# Volume per atom and density in crystals of space group R-3

Here we collect the volume per atom and density of 8 crystals of space group R-3. The values come from calculations with PBE, run in VASP. The formula alone gives the mean atomic mass. No calculation is needed for it.

\begin{tabular}{lrrr}
\hline
crystal & mean atomic mass (u) & volume per atom (Å³) & density (g/cm³) \\
\hline
Be6S & 12.3 & 10.40 & 1.97 \\
SnF3 & 43.9 & 18.55 & 3.93 \\
Al6Ir & 50.6 & 15.21 & 5.52 \\
MgSn6N & 93.8 & 24.78 & 6.29 \\
Mo3Se4 & 86.2 & 22.13 & 6.47 \\
Nb2MoTe6 & 116.4 & 29.54 & 6.54 \\
Zn6O & 58.3 & 14.49 & 6.68 \\
Cu & 63.5 & 13.09 & 8.06 \\
\hline
\end{tabular}

Nb2MoTe6 has the largest volume per atom in the table, 29.54 Å³. Be6S has the smallest, 10.40 Å³. In most cases, a higher mean atomic mass comes with a larger volume per atom. Cu and SnF3 break the pattern. The mean atomic mass is 63.5 u for Cu and 43.9 u for SnF3. The volume per atom is 13.09 Å³ for Cu and 18.55 Å³ for SnF3, so that of Cu is smaller.